The minimum optical phonon frequency, transverse speed of sound and Young's modulus of crystals that contain platinum from calculation

This table holds calculated minimum optical phonon frequency, transverse speed of sound and Young's modulus for 13 crystals that contain platinum. The calculations used r2SCAN and were run in the unnamed code.

```
crystal	min. optical phonon at Γ (cm⁻¹)	transverse speed of sound (km/s)	Young's modulus (GPa)
PtSi (Pnma)	-29	2.5	200.3
AgPt2Ru (P3m1)	38	2.0	180.8
TiAgPt2 (P-6m2)	48	1.8	124.9
CuPtIrRu (P3m1)	56	2.5	272.7
AgPtW2 (Pmm2)	57	2.2	233.0
PtRhMo2 (P4mm)	74	2.7	256.2
PtRuW2 (Pmm2)	76	2.9	409.1
Al2CuPt (P3m1)	80	2.3	127.5
TaAlPt2 (P4/mmm)	84	2.0	171.4
PdPtSn2 (P-3m1)	90	1.9	107.5
ScPtSb (half-Heusler)	154	2.5	155.8
HfPtSi (half-Heusler)	184	2.5	191.9
Ti2CrPt (Heusler)	206	2.8	211.4
```

The highest transverse speed of sound in the table belongs to PtRuW2 (2.9 km/s), the lowest to TiAgPt2 (1.8 km/s). The Young's modulus and the transverse speed of sound tend to move together in this set: crystals with a higher Young's modulus usually have a higher transverse speed of sound. Against this trend, AgPtW2 has a transverse speed of sound of 2.2 km/s, which is lower than the 2.5 km/s of ScPtSb, although its Young's modulus of 233.0 GPa is higher than the 155.8 GPa of ScPtSb. Crystals that contain silver (3 of them) average 2.0 km/s in transverse speed of sound, while the others average 2.5 km/s. Where the table shows a negative frequency, I read it as an imaginary one. It tells me that the structure, as built, is not stable.